### Table of maximum gap near the Fermi level and maximum atomic spin moment for point defects in crystals that contain titanium

Below are the maximum gap near the Fermi level and maximum atomic spin moment of 7 point defects in crystals that contain titanium. The values come from r2SCAN calculations done in VASP 6.6.1, not from measurement. The geometries used here come from an earlier relaxation with PBEsol.

```
crystal     crystal structure                                                                      defect  max. gap near the Fermi level (eV)  max. spin moment of an atom (μB)
TiRuTe           half-Heusler                                         Ru-on-Te antisite, cell of 24 atoms                               0.219                               1.2
TiCoSb                    R3m  Co-on-Ti antisite, −2% biaxial strain in the (111) plane, cell of 24 atoms                               0.321                               2.3
ZrTiPb2O6                Amm2                                                                     8.33% N                               1.419                               0.5
ZrTiSi2O8                  Pm                                                                     12.5% N                               1.986                               0.6
ZrHfTiGeO8                I-4                                            F interstitial, cell of 25 atoms                               3.022                               0.2
TiO2                    Fd-3m                                                  Cl-doped, cell of 24 atoms                               3.706                               0.3
TiSiO4                     P2                                                  Nb-doped, cell of 36 atoms                               3.979                               0.5
```

As a rule, the maximum gap near the Fermi level tends to be smaller where the maximum atomic spin moment is larger. An example that does not fit is Nb-doped TiSiO4, whose maximum atomic spin moment (0.5 μB) is larger than that of the F interstitial in ZrHfTiGeO8 (0.2 μB), although its maximum gap near the Fermi level (3.979 eV) is larger than that of the F interstitial in ZrHfTiGeO8 (3.022 eV). Of all entries, Nb-doped TiSiO4 has the largest maximum gap near the Fermi level (3.979 eV), while the Ru-on-Te antisite in TiRuTe has the smallest (0.219 eV).